Logged here are 15 point defects in crystals that contain germanium with their distance to the site's neighbours and substitution energy, computed at the LDA level using GPAW.

| crystal | crystal structure | defect | mean distance to neighbours (Å) | substitution energy (eV) |
|---|---|---|---|---|
| GeSe | – | C-doped, sheet, cell of 32 atoms | 1.987 | 3.54 |
| Si3Ge3N8 | R3 | In-doped, cell of 28 atoms | 2.036 | 2.61 |
| Ge | Ia-3 | C-doped, cell of 32 atoms | 2.042 | 2.18 |
| Si11Ge | P3m1 | Co-doped, cell of 36 atoms | 2.190 | 1.62 |
| Si2Ge | P3m1 | Bi-doped, cell of 36 atoms | 2.627 | 1.57 |
| SrLi2GeS4 | I-42m | Ga-doped, +0.8% biaxial strain in the (001) plane, cell of 32 atoms | 2.265 | 0.79 |
| SiGe7 | R3 | B-doped, cell of 32 atoms | 2.109 | 0.65 |
| Ge3C | R3m | Sb-doped, cell of 28 atoms | 2.466 | 0.56 |
| SiGe3 | C2/m | In-doped, +1% biaxial strain in the (11-20) plane, cell of 32 atoms | 2.530 | 0.52 |
| Si3Ge | P3m1 | Ga-doped, cell of 36 atoms | 2.392 | 0.41 |
| Si7Ge3 | R3m | Ga-doped, cell of 30 atoms | 2.407 | 0.32 |
| SiGe9 | R3m | Ga-doped, cell of 30 atoms | 2.414 | 0.15 |
| WMoSi3Ge | P4mm | Nb-doped, cell of 24 atoms | 2.623 | 0.00 |
| Ti4GeC3 | P-43m | Sb-doped, cell of 32 atoms | 2.529 | -0.04 |
| Si3Ge3Sn2 | P3m1 | Ga-doped, cell of 32 atoms | 2.438 | -0.20 |

- Distance to the site's neighbours and substitution energy broadly run against each other here: a larger distance to the site's neighbours usually comes with a lower substitution energy.
- It does not hold for Bi-doped Si2Ge against Ga-doped Si7Ge3: distance to the site's neighbours 2.627 Å against 2.407 Å, but substitution energy 1.57 eV against 0.32 eV, so the substitution energy of Bi-doped Si2Ge is higher.
- Nearly matching distance to the site's neighbours values, 2.627 Å for Bi-doped Si2Ge and 2.623 Å for Nb-doped WMoSi3Ge, sit alongside a clear difference in substitution energy, 1.57 eV against 0.00 eV.

Defect energies are given for neutral defects, with atoms exchanged with the pure elements.